## Calculated ionisation energy and mean nearest-neighbour distance of films with (11-20) faces

Each row of the table is one of 12 films with (11-20) faces. The columns give the ionisation energy and mean nearest-neighbour distance. These are results of PBEsol calculations in VASP.

```
crystal             crystal structure   film  ionisation energy (eV)  mean nearest-neighbour distance (Å)
ZnHgSe2(11-20)                    R3m  8.3 Å                   5.555                                 2.46
Al2GaAsP2(11-20)                 P3m1  5.9 Å                   5.489                                 2.36
AlInAsP(11-20)                    R3m  6.1 Å                   5.347                                 2.41
GaInAs2(11-20)                   P3m1  6.2 Å                   5.249                                 2.49
Al2Ga2InSb5(11-20)                R3m  4.4 Å                   4.956                                 2.63
In5Sb3As2(11-20)                  R3m  4.5 Å                   4.921                                 2.69
NaBiS2(11-20)                    R-3m  4.0 Å                   4.866                                 2.57
Al3GaSb4(11-20)                   R3m  8.7 Å                   4.802                                 2.65
GaInSbAs(11-20)                   R3m  8.6 Å                   4.761                                 2.57
CaPbTe2(11-20)                   R-3m  9.0 Å                   4.716                                 3.05
ZnSnBi2(11-20)                    R3m  4.6 Å                   4.433                                 2.75
BaSrHgAs2(11-20)                 P3m1  4.6 Å                   3.964                                 2.79
```

The ionisation energy ranges from 3.964 eV for BaSrHgAs2(11-20) to 5.555 eV for ZnHgSe2(11-20). The ionisation energy and the mean nearest-neighbour distance tend to move in opposite directions. There may be exceptions. An exception is In5Sb3As2(11-20). Its ionisation energy of 4.921 eV is higher than the 4.761 eV of GaInSbAs(11-20). Its mean nearest-neighbour distance of 2.69 Å is larger than the 2.57 Å of GaInSbAs(11-20).